The table lists the density of states near the Fermi level and mean nearest-neighbour distance of 7 crystals that contain cobalt, calculated with r2SCAN in VASP 6.6.1. Mean atomic masses are taken from the formula and were not calculated.

| crystal | DOS within 0.2 eV of the Fermi level (states/eV per atom) | mean nearest-neighbour distance (Å) | mean atomic mass (u) |
|---|---|---|---|
| TiAlCoCu (Pmm2) | 0.7 | 2.4063 | 49.33 |
| CoNiAsP (Pmm2) | 0.6 | 2.3235 | 55.88 |
| MnCo2Ge (Heusler) | 0.3 | 2.4627 | 61.36 |
| Hf2CoNi2Si4 (Imm2) | 0.6 | 2.3802 | 71.74 |
| MnInCo2 (Heusler) | 1.0 | 2.6006 | 71.91 |
| MnCoNi3Pd3 (P-4m2) | 0.7 | 2.5612 | 76.15 |
| TiTaCo5Ru (Pmm2) | 1.0 | 2.5297 | 78.07 |

The mean nearest-neighbour distance is largest for MnInCo2 (2.6006 Å) and smallest for CoNiAsP (2.3235 Å). Mean atomic mass and mean nearest-neighbour distance mostly rise together here. Compare TiTaCo5Ru and MnInCo2: the mean atomic mass is 78.07 u against 71.91 u, the mean nearest-neighbour distance 2.5297 Å against 2.6006 Å, so TiTaCo5Ru combines a higher mean atomic mass with a mean nearest-neighbour distance that is smaller.